In this exercise we examine 12 films with (001) faces that contain copper. The table reports their surface energy, work function and density of states near the Fermi level, each calculated with PBE as implemented in VASP 6.6.1.

```
crystal        crystal structure    film  surface energy (J/m²)  work function (eV)  DOS within 0.2 eV of the Fermi level (states/eV per atom)
TiCu(001)                 P4/nmm   5.9 Å                    2.7               4.114                                                       2.40
Ni3CuSn2(001)               Immm  19.1 Å                    0.8               4.416                                                       0.67
CuS2(001)                   Pa-3   8.7 Å                    0.2               5.181                                                       0.61
CuSe2(001)                  Pnnm   9.5 Å                    0.3               5.091                                                       0.59
NiCu4(001)                  C2/m  10.9 Å                    1.5               4.434                                                       0.49
InCuAu(001)                 Cmcm   9.1 Å                    0.8               4.464                                                       0.41
Cu5Au(001)                  P2/m   6.4 Å                    1.4               4.783                                                       0.39
ZnCuS4(001)               P2_1/c   5.9 Å                    0.1               5.350                                                       0.33
CuAsS(001)                  Pnma   5.5 Å                    0.8               4.692                                                       0.32
Cu(001)                      fcc  16.3 Å                    1.4               4.513                                                       0.31
Al2Cu2Pt(001)               C2/m  17.8 Å                    1.4               3.777                                                       0.31
Zn2Cu3(001)                 Immm  13.3 Å                    1.4               4.407                                                       0.28
```

For these crystals, knowing the density of states near the Fermi level tells us little about the work function. Among these crystals, TiCu(001) has the highest density of states near the Fermi level and Zn2Cu3(001) the lowest.